We have now completed PET-OMAD-S calculations in UPET 0.3.1 for 15 palladium vacancies, and the table below gives the resulting outward shift of the neighbours, maximum shift of a host atom and defect formation energy for each of them.

| crystal | crystal structure | defect | mean outward shift of neighbours (Å) | max. shift of a host atom (Å) | defect formation energy (eV) |
|---|---|---|---|---|---|
| Pd3Bi2S2 | R-3m | Pd vacancy, cell of 27 atoms | -0.21 | 0.452 | 0.27 |
| Ga5Pd | I4/mcm | Pd vacancy, cell of 23 atoms | -0.11 | 0.143 | 1.94 |
| NaYPd10 | P6/mmm | Pd vacancy (8-fold site), cell of 35 atoms | -0.10 | 0.155 | 1.37 |
| PdPtSi2 | P2_1/m | Pd vacancy, cell of 31 atoms | -0.09 | 0.217 | 1.90 |
| LuInPd | P-62m | Pd vacancy (next to 6 In and 3 Lu), cell of 26 atoms | -0.09 | 0.301 | 1.29 |
| Pd2Si | P-62m | Pd vacancy (4-fold site), cell of 26 atoms | -0.09 | 0.202 | 1.67 |
| Pd5PtSi3 | Amm2 | Pd vacancy (site 1 of 3), cell of 35 atoms | -0.07 | 0.207 | 1.54 |
| PdPt | P4/mmm | Pd vacancy, −0.75% biaxial strain in the (001) plane, cell of 31 atoms | -0.05 | 0.067 | 1.29 |
| NbPd3 | I4/mmm | Pd vacancy (site 1 of 2), cell of 35 atoms | -0.04 | 0.051 | 1.46 |
| Pd | I4/mmm | Pd vacancy, +1% biaxial strain in the (001) plane, cell of 26 atoms | -0.04 | 0.041 | 1.49 |
| Pd3Sn | Cu3Au type | Pd vacancy, cell of 31 atoms | -0.03 | 0.046 | 1.40 |
| PdPtW | Imm2 | Pd vacancy, −1.2% biaxial strain in the (001) plane, cell of 26 atoms | -0.03 | 0.090 | 2.30 |
| CaPd2P2 | I4/mmm | Pd vacancy, cell of 24 atoms | -0.03 | 0.059 | 1.02 |
| PdPb2 | I4/mcm | Pd vacancy, cell of 23 atoms | -0.01 | 0.037 | 0.04 |
| PdSe2 | Pa-3 | Pd vacancy, cell of 23 atoms | 0.03 | 0.082 | 0.88 |

In most cases, the crystals whose maximum shift of a host atom is larger are those whose outward shift of the neighbours is smaller. Against this trend, the Pd vacancy in PdSe2 combines a larger maximum shift of a host atom than the Pd vacancy in Pd (0.082 Å versus 0.041 Å) with an outward shift of the neighbours that is larger (0.03 Å versus -0.04 Å). With a maximum shift of a host atom of 0.217 Å against 0.143 Å for the Pd vacancy in Ga5Pd, the Pd vacancy in PdPtSi2 too has the larger maximum shift of a host atom of its pair, and yet its outward shift of the neighbours, at -0.09 Å, is larger than the -0.11 Å found for the Pd vacancy in Ga5Pd. The largest outward shift of the neighbours in the table belongs to the Pd vacancy in PdSe2 (0.03 Å), and the smallest to the Pd vacancy in Pd3Bi2S2 (-0.21 Å). Each defect is treated as neutral, and its energy is calculated for atoms exchanged with the pure elements.